Data brief: electron affinity and ionisation energy of films with (110) faces that contain antimony

For 12 films with (110) faces that contain antimony, the electron affinity and ionisation energy were calculated with PBEsol using GPAW. The results are tabulated below. Before these calculations, the structures were relaxed with PBE.

<table>
<tr><th>crystal</th><th>crystal structure</th><th>film</th><th>electron affinity (eV)</th><th>ionisation energy (eV)</th></tr>
<tr><td>Ga3SbP2(110)</td><td>–</td><td>12 Å, Sb at the surface</td><td>3.966</td><td>4.159</td></tr>
<tr><td>Ga5Bi2Sb3(110)</td><td>–</td><td>11 Å, Bi at the surface</td><td>3.894</td><td>4.184</td></tr>
<tr><td>In2BiSb(110)</td><td>–</td><td>9 Å, Bi at the surface</td><td>3.745</td><td>4.249</td></tr>
<tr><td>In2SbP(110)</td><td>–</td><td>8 Å, Sb at the surface</td><td>3.727</td><td>4.324</td></tr>
<tr><td>InSb(110)</td><td>–</td><td>12 Å, Sb at the surface</td><td>3.918</td><td>4.461</td></tr>
<tr><td>GaSb(110)</td><td>zinc blende</td><td>6.6 Å</td><td>4.405</td><td>4.546</td></tr>
<tr><td>Ga5Sb3As2(110)</td><td>–</td><td>11 Å, As at the surface</td><td>4.338</td><td>4.674</td></tr>
<tr><td>In5Sb3P2(110)</td><td>–</td><td>12 Å, P at the surface</td><td>4.405</td><td>4.718</td></tr>
<tr><td>Al5Sb2As3(110)</td><td>–</td><td>10 Å, Sb at the surface</td><td>4.548</td><td>4.773</td></tr>
<tr><td>In2SbAs(110)</td><td>–</td><td>9 Å, As at the surface</td><td>4.221</td><td>4.781</td></tr>
<tr><td>Ga5Sb3P2(110)</td><td>–</td><td>11 Å, P at the surface</td><td>4.660</td><td>4.782</td></tr>
<tr><td>AlSb(110)</td><td>zinc blende</td><td>19.8 Å</td><td>4.219</td><td>4.865</td></tr>
</table>

Of all entries, AlSb(110) gave the highest ionisation energy (4.865 eV) and Ga3SbP2(110) the lowest (4.159 eV). A higher ionisation energy tended to go with a larger electron affinity. AlSb(110) and GaSb(110) went against this tendency. AlSb(110) had the higher ionisation energy (4.865 eV against 4.546 eV), yet its electron affinity (4.219 eV) was smaller than that of GaSb(110) (4.405 eV). For the 3 entries that contain arsenic, the mean ionisation energy came to 4.743 eV. For the others it came to 4.476 eV.